In this example, 13 crystals of space group P-6m2 are compared. Their density and volume per atom were calculated with PBEsol, using VASP.

| crystal | density (g/cm³) | volume per atom (Å³) |
|---|---|---|
| Sc2NiSnO6 | 5.2 | 11.694 |
| Al2CuAg | 6.3 | 14.757 |
| RuWCN | 12.9 | 10.013 |
| W5MoN6 | 15.1 | 10.078 |
| Ga2NiSnO6 | 6.2 | 11.051 |
| LaAgF4 | 6.9 | 12.881 |
| Pt2SbAs | 12.7 | 19.151 |
| TiCo6Si2Ge4 | 7.9 | 12.098 |
| Cd4CuAs3 | 7.1 | 21.466 |
| CaHgGeSb2 | 6.2 | 29.790 |
| Ta6AlSiC4 | 12.8 | 12.869 |
| Ir9Mo | 21.3 | 14.220 |
| Co2AsP | 7.5 | 12.377 |

The lowest density in this set, 5.2 g/cm³, belongs to Sc2NiSnO6, and the highest density, 21.3 g/cm³, belongs to Ir9Mo. The density does not follow the volume per atom in any clear way for the crystals listed here. A density can be computed from two quantities, the mean atomic mass and the volume per atom, by dividing the first by the second. Masses in u and volumes in Å³ require a factor of 1.6605 to give g/cm³.